Computed values of the maximum shift of a host atom and gap between filled and empty levels are given for 12 sulfur interstitials. We used PBEsol within VASP.

```
crystal    crystal structure                                                                   defect  max. shift of a host atom (Å)  gap between filled and empty levels (eV)
CdS                   I4/mmm  S interstitial, +3% biaxial strain in the (001) plane, cell of 33 atoms                          0.980                                      0.44
CdZnS2                 P-4m2                                         S interstitial, cell of 33 atoms                          1.131                                      1.11
Cd4Se3S                 P3m1                                         S interstitial, cell of 33 atoms                          1.228                                      0.45
LiSbS3                   R3c                                         S interstitial, cell of 31 atoms                          0.478                                      0.00
MgCdS2                 I-42d                                         S interstitial, cell of 33 atoms                          1.069                                      1.52
HgS              zinc blende                                         S interstitial, cell of 33 atoms                          1.113                                      0.00
NaBiS2                  R-3m                                         S interstitial, cell of 29 atoms                          0.872                                      1.20
TiSn3SeS7                 Cm                                         S interstitial, cell of 25 atoms                          1.080                                      0.25
ZrSnSe2S2                 Cm                                         S interstitial, cell of 25 atoms                          1.660                                      0.00
Zn3SeS2                 P3m1                                         S interstitial, cell of 25 atoms                          1.386                                      1.12
ZnHgSeS                 P3m1                                         S interstitial, cell of 37 atoms                          1.106                                      0.16
Hg2TeS                P6_3mc                                         S interstitial, cell of 33 atoms                          0.424                                      0.00
```

Knowing the maximum shift of a host atom of a crystal here does not indicate its gap between filled and empty levels in any clear way. The maximum shift of a host atom barely separates the S interstitial in CdZnS2 (1.131 Å) from the S interstitial in HgS (1.113 Å). The gap between filled and empty levels does, with 1.11 eV against 0.00 eV.